For 13 crystals of space group P6_3/mmc that contain germanium, the volume per atom, density of states near the Fermi level and formation energy were calculated with PBEsol, using VASP 6.6.1, and the results are collected in the following table.

| crystal | volume per atom (Å³) | DOS within 0.2 eV of the Fermi level (states/eV per atom) | formation energy (eV/atom) |
|---|---|---|---|
| LaInGe | 25.259 | 0.308 | -0.594 |
| NiRuGe | 12.747 | 0.827 | -0.122 |
| TlGeN2 | 16.321 | 0.344 | 0.891 |
| V3Ge | 13.231 | 1.468 | -0.233 |
| Pt2Ge | 15.286 | 0.546 | -0.244 |
| PdGe | 19.780 | 0.557 | -0.091 |
| LiAuGe | 16.247 | 0.280 | -0.397 |
| YCrGe3 | 17.426 | 0.355 | -0.412 |
| AlInGe | 22.046 | 0.450 | 0.165 |
| Au2Ge | 17.609 | 0.287 | 0.085 |
| CrCoGe | 11.812 | 1.022 | -0.126 |
| Fe2Ge | 11.673 | 0.961 | -0.096 |
| CoIrGe | 12.615 | 0.699 | -0.137 |

V3Ge shows the highest density of states near the Fermi level in the table (1.468 states/eV per atom), while the lowest belongs to LiAuGe (0.280 states/eV per atom). In general, a larger volume per atom goes together with a lower density of states near the Fermi level. AlInGe and LiAuGe form an exception: with volume per atom values of 22.046 Å³ and 16.247 Å³, the density of states near the Fermi level of AlInGe (0.450 states/eV per atom) is higher than that of LiAuGe (0.280 states/eV per atom).